**Table of surface energy, ionisation energy, mean nearest-neighbour distance and electron affinity for films that contain oxygen**

The table lists the surface energy, ionisation energy, mean nearest-neighbour distance and electron affinity of 14 films that contain oxygen, as calculated with PBE+D3 in CP2K.

| crystal | crystal structure | film | surface energy (J/m²) | ionisation energy (eV) | mean nearest-neighbour distance (Å) | electron affinity (eV) |
|---|---|---|---|---|---|---|
| LaCuSeO(100) | P4/nmm | 6.1 Å | 1.03 | 3.3 | 2.3495 | 2.3 |
| Cd2As2O7(110) | C2/m | 11.1 Å | 0.56 | 7.2 | 1.8163 | 5.4 |
| ZnCd3O4(010) | C2/m | 4.9 Å | 1.25 | 4.9 | 2.0501 | 4.8 |
| SrCO3(001) | Pnma | 12.7 Å | 0.76 | 4.4 | 1.5561 | 0.6 |
| Bi2SO2(100) | I4/mmm | 7.6 Å | 0.72 | 5.1 | 2.3314 | 3.5 |
| CuBiTeO(100) | P4/nmm | 8.0 Å | 0.59 | 3.8 | 2.3641 | 3.7 |
| GeO2(001) | P4_12_12 | 9.0 Å | 1.50 | 7.9 | 1.7370 | 5.9 |
| BAsO4(100) | I-4 | 4.5 Å | 1.30 | 6.3 | 1.5039 | 3.6 |
| Al2O3(100) | C2/m | 17.4 Å | 0.93 | 6.8 | 1.7945 | 2.4 |
| SiGeO4(010) | Pc | 10.2 Å | 1.54 | 8.0 | 1.6547 | 4.7 |
| AlNO4(100) | I-4 | 9.2 Å | -0.58 | 7.3 | 1.4160 | 4.6 |
| GeSnO4(010) | Cmmm | 13.3 Å | 1.19 | 7.4 | 1.9578 | 6.8 |
| LaLuO3(11-20) | P3m1 | 5.6 Å | 1.39 | 3.9 | 2.1783 | 1.4 |
| SnO2(001) | Pa-3 | 5.1 Å | 1.57 | 7.5 | 2.0463 | 6.6 |

Where the ionisation energy is higher, the electron affinity is usually larger too. An exception is Al2O3(100): its ionisation energy is higher than that of ZnCd3O4(010) (6.8 eV against 4.9 eV), yet its electron affinity is smaller (2.4 eV against 4.8 eV). The 3 crystals that contain germanium have a mean electron affinity of 5.8 eV, the others one of 3.5 eV. The electron affinity ranges from 0.6 eV for SrCO3(001) to 6.8 eV for GeSnO4(010).